**Calculated density and phonon-limited resistivity at 300 K for crystals that contain molybdenum**

This page collects the calculated density and phonon-limited resistivity at 300 K of 12 crystals that contain molybdenum, obtained with PBEsol in the unnamed plane-wave code.

| crystal | structure | density (g/cm³) | resistivity from phonons at 300 K (μΩ cm) |
|---|---|---|---|
| NbMoSiC | P3m1 | 7.34 | 81.10 |
| MoGe | P2_13 | 9.27 | 79.20 |
| HfMo3N4 | P-6m2 | 10.62 | 64.03 |
| TaMoSi | P-62m | 11.23 | 56.33 |
| Cu4Mo | I4/m | 9.50 | 43.74 |
| CuRuMo2 | Cmmm | 10.68 | 15.47 |
| Ru5Mo | P-6m2 | 12.19 | 12.51 |
| CuMo3 | Cu3Au type | 10.22 | 10.59 |
| TaMo7 | P4/mmm | 11.36 | 7.04 |
| HfTaMo4 | Cmmm | 12.55 | 5.38 |
| TaWMo | P3m1 | 15.84 | 4.30 |
| NbWMo | I4mm | 12.82 | 3.81 |

NbMoSiC has the highest phonon-limited resistivity at 300 K in the table, 81.10 μΩ cm, and NbWMo the lowest phonon-limited resistivity at 300 K, 3.81 μΩ cm. On the whole, the phonon-limited resistivity at 300 K is lower where the density is higher.

One exception is TaMoSi compared with CuMo3: a higher density (11.23 g/cm³ against 10.22 g/cm³), but a higher phonon-limited resistivity at 300 K (56.33 μΩ cm against 10.59 μΩ cm). Similar density does not mean similar phonon-limited resistivity at 300 K: HfMo3N4 and CuRuMo2 have 10.62 g/cm³ and 10.68 g/cm³, but 64.03 μΩ cm and 15.47 μΩ cm.